**The defect formation energy and density of states near the Fermi level of tellurium interstitials**

Calculated defect formation energy and density of states near the Fermi level are given for 7 tellurium interstitials. The calculations were done with PBE+D3(BJ) in GPAW.

```json
[
  {"crystal": "WTeS", "crystal structure": "P3m1", "defect": "Te interstitial, cell of 37 atoms", "defect formation energy (eV)": 2.173, "DOS within 0.4 eV of the Fermi level (states/eV per atom)": 0.1},
  {"crystal": "TaWTeSe3", "crystal structure": "P3m1", "defect": "Te interstitial, cell of 25 atoms", "defect formation energy (eV)": 2.858, "DOS within 0.4 eV of the Fermi level (states/eV per atom)": 0.3},
  {"crystal": "Pt3Te2Se4", "crystal structure": "P-3m1", "defect": "Te interstitial, cell of 37 atoms", "defect formation energy (eV)": 3.122, "DOS within 0.4 eV of the Fermi level (states/eV per atom)": 0.3},
  {"crystal": "HfTe2", "crystal structure": "CdI2 type", "defect": "Te interstitial, cell of 28 atoms", "defect formation energy (eV)": 4.346, "DOS within 0.4 eV of the Fermi level (states/eV per atom)": 0.4},
  {"crystal": "TiSnTeS3", "crystal structure": "P3m1", "defect": "Te interstitial, cell of 25 atoms", "defect formation energy (eV)": 2.273, "DOS within 0.4 eV of the Fermi level (states/eV per atom)": 0.4},
  {"crystal": "ZrTe2", "crystal structure": "CdI2 type", "defect": "Te interstitial, cell of 28 atoms", "defect formation energy (eV)": 3.008, "DOS within 0.4 eV of the Fermi level (states/eV per atom)": 0.5},
  {"crystal": "NiPtTe2", "crystal structure": "R3m", "defect": "Te interstitial, cell of 29 atoms", "defect formation energy (eV)": 0.830, "DOS within 0.4 eV of the Fermi level (states/eV per atom)": 0.5}
]
```

Between density of states near the Fermi level and defect formation energy, no clear connection appears in this table. All defects are taken as neutral, and their energies refer to atoms exchanged with the pure elements.